**Films that contain oxygen: minimum direct gap, surface energy, ionisation energy and mean nearest-neighbour distance**

Below are the minimum direct gap, surface energy, ionisation energy and mean nearest-neighbour distance of 16 films that contain oxygen. All values come from calculations with r2SCAN+rVV10 in the unnamed plane-wave code.

| crystal | crystal structure | film | minimum direct gap (eV) | surface energy (J/m²) | ionisation energy (eV) | mean nearest-neighbour distance (Å) |
|---|---|---|---|---|---|---|
| MoPbO4(001) | I4_1/a | 9.0 Å | 2.92 | 0.51 | 7.1 | 1.8989 |
| TiGeO4(100) | Cmmm | 6.4 Å | 3.25 | 0.79 | 8.2 | 1.8208 |
| Mg2ZnHgO4(010) | Amm2 | 15.9 Å | 0.82 | 0.90 | 5.8 | 1.9684 |
| AlInCu2O4(10-10) | P-3m1 | 5.4 Å | 1.53 | 0.93 | 5.0 | 1.8652 |
| YVO4(101) | I4_1/a | 4.6 Å | 3.99 | 0.99 | 7.3 | 1.7863 |
| Ca4P2O(100) | I4/mmm | 11.3 Å | 0.34 | 1.15 | 3.0 | 2.5044 |
| Mg2ZnO3(010) | Immm | 4.3 Å | 2.89 | 1.17 | 5.2 | 2.0976 |
| Y2Si2O7(110) | C2/m | 16.1 Å | 4.80 | 1.28 | 6.6 | 1.7332 |
| MgZnO2(010) | Pmc2_1 | 5.6 Å | 2.42 | 1.50 | 5.4 | 1.8856 |
| ScInO3(0001) | R-3 | 18.9 Å | 3.53 | 1.57 | 6.4 | 2.0632 |
| AlWO4(110) | C2/m | 9.7 Å | 1.32 | 1.86 | 5.6 | 1.8539 |
| ZrGe2O6(10-10) | P-31m | 12.7 Å | 3.45 | 1.90 | 7.5 | 1.8600 |
| Ca2SnO4(100) | Pbam | 8.6 Å | 2.07 | 1.95 | 5.8 | 2.1204 |
| HfGeO4(101) | I4_1/a | 8.8 Å | 4.06 | 2.06 | 6.5 | 1.8109 |
| Si2N2O(110) | Cmc2_1 | 9.4 Å | 4.42 | 2.17 | 6.9 | 1.6455 |
| Ca2PtO4(100) | Pbam | 14.3 Å | 0.75 | 2.23 | 4.4 | 2.0974 |

Crystals with a higher ionisation energy mostly have a larger minimum direct gap as well. With an ionisation energy of 8.2 eV, TiGeO4(100) exceeds Y2Si2O7(110) (6.6 eV) in this respect, yet the minimum direct gap of TiGeO4(100), 3.25 eV, is smaller than that of Y2Si2O7(110), 4.80 eV. Likewise, Mg2ZnHgO4(010) has a higher ionisation energy than Mg2ZnO3(010) (5.8 eV and 5.2 eV, respectively), but the minimum direct gap of Mg2ZnHgO4(010) is smaller, at 0.82 eV against 2.89 eV. The largest minimum direct gap in the table belongs to Y2Si2O7(110) (4.80 eV), the smallest to Ca4P2O(100) (0.34 eV).